**Formation energy and minimum direct gap of crystals of three elements**

Calculations with PBEsol in Quantum ESPRESSO 7.5 gave the formation energy and minimum direct gap of 21 crystals of three elements, which are collected in the table. The mean atomic mass in the table is not a result of the calculations. It follows directly from the chemical formula.

| crystal | structure | mean atomic mass (u) | formation energy (eV/atom) | minimum direct gap (eV) |
|---|---|---|---|---|
| Sn2Se3S | R-3m | 84 | -0.3581 | 0.2 |
| SiPb6O8 | P6_3mc | 93 | -1.4913 | 2.3 |
| Al2In3Sb5 | Imm2 | 101 | -0.0915 | 0.3 |
| NaLaS2 | I4_1/amd | 57 | -1.8705 | 2.4 |
| Ti3SiO8 | P2/m | 25 | -3.0183 | 1.5 |
| Li3PO4 | I4/mmm | 14 | -2.0210 | 3.5 |
| NaLiSe | P4/nmm | 36 | -1.1676 | 2.4 |
| LiIO4 | I4_1/a | 33 | -0.7152 | 1.6 |
| Pb5Te4Se | I4/mmm | 163 | -0.3936 | 0.4 |
| LaNbO4 | I4_1/a | 49 | -3.2132 | 4.3 |
| Al2CO | P-6m2 | 20 | -1.2333 | 1.8 |
| YAlO3 | P6_3/mmc | 33 | -3.3358 | 3.9 |
| Hf5GeN8 | F-43m | 77 | -1.4785 | 0.8 |
| HfSiO4 | P2_1/c | 45 | -3.0810 | 3.2 |
| W2MoO9 | P-3m1 | 51 | -2.0813 | 0.5 |
| Mg5SeS4 | I-4m2 | 33 | -1.3747 | 2.9 |
| NaBiS2 | Fdd2 | 74 | -0.7623 | 0.9 |
| ScPdSb | half-Heusler | 91 | -1.0740 | 1.2 |
| Cs6I4O | R-3c | 120 | -1.5703 | 2.1 |
| RbAuS | Cmcm | 105 | -0.7302 | 2.1 |
| CuInS2 | R-3m | 61 | -0.3851 | 1.1 |

As a tendency, the crystals whose minimum direct gap is larger show a lower formation energy. One departure from this concerns RbAuS and W2MoO9. Although the minimum direct gap of RbAuS is larger, at 2.1 eV against 0.5 eV, its formation energy is higher, at -0.7302 eV/atom against -2.0813 eV/atom.